Distance to the site's neighbours and change in volume per atom for a set of tin-doped crystals

For 18 tin-doped crystals, the distance to the site's neighbours and change in volume per atom were calculated with PET-OMat-S using UPET and are given below.

| crystal | crystal structure | defect | mean distance to neighbours (Å) | change in volume (%) |
|---|---|---|---|---|
| Ta2SiGe | Pmm2 | Sn-doped, cell of 32 atoms | 2.98 | 1.39 |
| FeGe2 | I4/mcm | Sn-doped, cell of 24 atoms | 2.97 | 2.05 |
| MnAl12 | Im-3 | Sn-doped, cell of 26 atoms | 2.89 | 2.16 |
| Ga4In2Sb5As | Pm | Sn-doped, cell of 24 atoms | 2.84 | 0.65 |
| CsAl3 | I-4m2 | Sn-doped, cell of 24 atoms | 2.80 | 1.74 |
| AlGaIn2As4 | I-4 | Sn-doped, cell of 32 atoms | 2.66 | 1.99 |
| GaAlAs2 | P-4m2 | Sn-doped, cell of 32 atoms | 2.65 | 1.66 |
| Al2AsP | R3m | Sn-doped, cell of 32 atoms | 2.59 | 1.32 |
| Al2InAsP2 | P3m1 | Sn-doped, cell of 24 atoms | 2.54 | 0.00 |
| AlInP2 | R3m | Sn-doped, cell of 28 atoms | 2.53 | -0.17 |
| NbN | WC type | Sn-doped, cell of 36 atoms | 2.39 | 1.38 |
| HfTiN2 | Pmmn | Sn-doped, cell of 32 atoms | 2.20 | 1.86 |
| ScAl3C3 | P6_3/mmc | Sn-doped, cell of 42 atoms | 2.19 | 1.63 |
| ScBiO3 | R3c | Sn-doped, cell of 30 atoms | 2.11 | 0.12 |
| Ba2NbFeO6 | Fm-3m | Sn-doped, cell of 40 atoms | 2.10 | 0.34 |
| LaCrO3 | R-3c | Sn-doped, cell of 40 atoms | 2.07 | 1.89 |
| LiInTl2F6 | Fm-3m | Sn-doped, cell of 40 atoms | 2.03 | 1.28 |
| CsAlO2 | Fd-3m | Sn-doped, cell of 32 atoms | 1.97 | 3.39 |

With 3.39 %, the change in volume per atom of Sn-doped CsAlO2 is the largest in the table. That of Sn-doped AlInP2, -0.17 %, is the smallest. No consistent connection is found here between distance to the site's neighbours and change in volume per atom.

A mean change in volume per atom of 0.38 % is found for the 3 crystals that contain phosphorus. The others average 1.57 %. Sn-doped ScBiO3 and Sn-doped LaCrO3 have nearly the same distance to the site's neighbours (2.11 Å and 2.07 Å), but clearly different values of change in volume per atom (0.12 % and 1.89 %).